### Electron affinity, ionisation energy and band gap of films with (11-20) faces: calculated values

The table lists the calculated electron affinity, ionisation energy and band gap of 7 films with (11-20) faces. All values were obtained with PBE+D3 in CP2K. All calculations start from structures relaxed earlier with r2SCAN.

| crystal | crystal structure | film | electron affinity (eV) | ionisation energy (eV) | band gap (eV) |
|---|---|---|---|---|---|
| ZnHgTeSe(11-20) | R3m | 8.6 Å | 4.305 | 5.29 | 0.983 |
| MgZnO2(11-20) | R-3m | 6.0 Å | 4.046 | 4.95 | 0.905 |
| Al2InSb3(11-20) | P3m1 | 8.9 Å | 3.953 | 4.80 | 0.845 |
| AlSb(11-20) | wurtzite | 8.7 Å | 3.705 | 5.04 | 1.337 |
| KHgAs(11-20) | P6_3/mmc | 9.0 Å | 2.974 | 3.75 | 0.773 |
| Si2GeSn(11-20) | R3m | 4.1 Å, H-capped | 2.868 | 5.04 | 2.177 |
| SrZn2N2(11-20) | P-3m1 | 3.6 Å | 2.625 | 3.09 | 0.467 |

Of all entries, Si2GeSn(11-20) has the largest band gap (2.177 eV) and SrZn2N2(11-20) the smallest band gap (0.467 eV). In most cases, a larger band gap goes with a higher ionisation energy. Compared with ZnHgTeSe(11-20), Si2GeSn(11-20) has a larger band gap (2.177 eV against 0.983 eV) but an ionisation energy that is lower (5.04 eV against 5.29 eV). This pair runs against the tendency. A mean band gap of 0.785 eV is found for the 3 crystals that contain zinc, compared with 1.283 eV for the rest.